# Density and volume per atom of crystals of space group P6_3/mmc, computed values

Listed here are 9 crystals of space group P6_3/mmc together with their density and volume per atom, which were computed with SCAN using VASP 6.6.1. The mean atomic mass needs no calculation of the crystal and is obtained from the formula alone.

<table>
<tr><th>crystal</th><th>density (g/cm³)</th><th>volume per atom (Å³)</th><th>mean atomic mass (u)</th></tr>
<tr><td>Sn</td><td>5.6</td><td>35.183</td><td>118.7</td></tr>
<tr><td>WP2</td><td>8.3</td><td>16.368</td><td>81.9</td></tr>
<tr><td>CsO</td><td>4.9</td><td>25.093</td><td>74.5</td></tr>
<tr><td>RbO</td><td>4.1</td><td>20.396</td><td>50.7</td></tr>
<tr><td>ZrBeSi</td><td>4.9</td><td>14.478</td><td>42.8</td></tr>
<tr><td>KO</td><td>2.6</td><td>17.436</td><td>27.5</td></tr>
<tr><td>Al</td><td>2.8</td><td>16.182</td><td>27.0</td></tr>
<tr><td>C</td><td>3.5</td><td>5.635</td><td>12.0</td></tr>
<tr><td>LiO</td><td>2.4</td><td>7.860</td><td>11.5</td></tr>
</table>

The volume per atom ranges from 5.635 Å³ for C up to 35.183 Å³ for Sn. There is a general tendency for the volume per atom to be larger in crystals whose mean atomic mass is higher. This is not without exceptions. WP2, whose mean atomic mass of 81.9 u is higher than that of RbO (50.7 u), has a volume per atom of 16.368 Å³, which is smaller than the 20.396 Å³ of RbO. The volume per atom increases step by step along the series KO 17.436 Å³, RbO 20.396 Å³, CsO 25.093 Å³.